### Calculated values of lattice parameters a across crystals with the rock-salt structure that contain arsenic

What follows is a table of lattice parameters a for 9 crystals with the rock-salt structure that contain arsenic, computed with VASP 6.6.1 at the PBE level. Unlike the other columns, the mean atomic mass is not calculated in these runs. It is derived from the formula alone.

\begin{tabular}{lrr}
\hline
crystal & a (Å) & mean atomic mass (u) \\
\hline
BeAs & 4.83 & 41.97 \\
BAs & 4.62 & 42.87 \\
MnAs & 5.15 & 64.93 \\
NbAs & 5.28 & 83.91 \\
InAs & 5.76 & 94.87 \\
SbAs & 5.85 & 98.34 \\
AsI & 6.16 & 100.91 \\
LaAs & 6.19 & 106.92 \\
TaAs & 5.27 & 127.94 \\
\hline
\end{tabular}

A larger lattice parameter a mostly goes together with a higher mean atomic mass in this set, with some exceptions. Set against TaAs, SbAs breaks the pattern: with 5.85 Å its lattice parameter a is larger than the 5.27 Å of TaAs, but with 98.34 u its mean atomic mass is lower than the 127.94 u of TaAs. The lattice parameter a ranges from 4.62 Å for BAs up to 6.19 Å for LaAs. A close match in lattice parameter a does not imply a close match in mean atomic mass, as the comparison of NbAs and TaAs shows: their lattice parameters a are 5.28 Å and 5.27 Å, their mean atomic masses 83.91 u and 127.94 u.